For 10 crystals of three elements we calculated the density and volume per atom with PBE in VASP, and the table collects the results. The column with the mean atomic mass needs no calculation at all. You can read it off the formula.

| crystal | density (g/cm³) | volume per atom (Å³) | mean atomic mass (u) |
|---|---|---|---|
| B2AsH2 (Fmmm) | 3.75 | 8.7 | 20 |
| LiMgCl2 (P1) | 1.75 | 24.2 | 26 |
| WGeCl3 (cubic perovskite) | 4.89 | 24.6 | 73 |
| Pt2SnSe3 (R-3m) | 10.09 | 20.5 | 124 |
| ScInS3 (Immm) | 2.37 | 35.9 | 51 |
| MgZn4Te (P-3m1) | 5.44 | 21.0 | 69 |
| Li2ZnO2 (P4/mbm) | 4.00 | 9.2 | 22 |
| SrPrI (P4/nmm) | 4.02 | 48.9 | 118 |
| TiNbTe3 (cubic perovskite) | 6.09 | 28.5 | 105 |
| Zn2GeN3 (Cmmm) | 5.39 | 12.6 | 41 |

The density spans from 1.75 g/cm³ for LiMgCl2 up to 10.09 g/cm³ for Pt2SnSe3. If you sort by density, the mean atomic mass tends to climb along with it. It is a tendency, not a strict rule.

Not every pair fits. For MgZn4Te the density is 5.44 g/cm³ and for SrPrI it is 4.02 g/cm³, so MgZn4Te is ahead there. Its mean atomic mass, however, is lower: 69 u for MgZn4Te, 118 u for SrPrI. Why is SrPrI less dense than MgZn4Te when its atoms are heavier? They take up more room (48.9 Å³ per atom against 21.0 Å³), and density is mean atomic mass over volume per atom. That fully accounts for it. Li2ZnO2 and SrPrI have nearly the same density, 4.00 g/cm³ and 4.02 g/cm³, but their mean atomic mass differs clearly: 22 u against 118 u.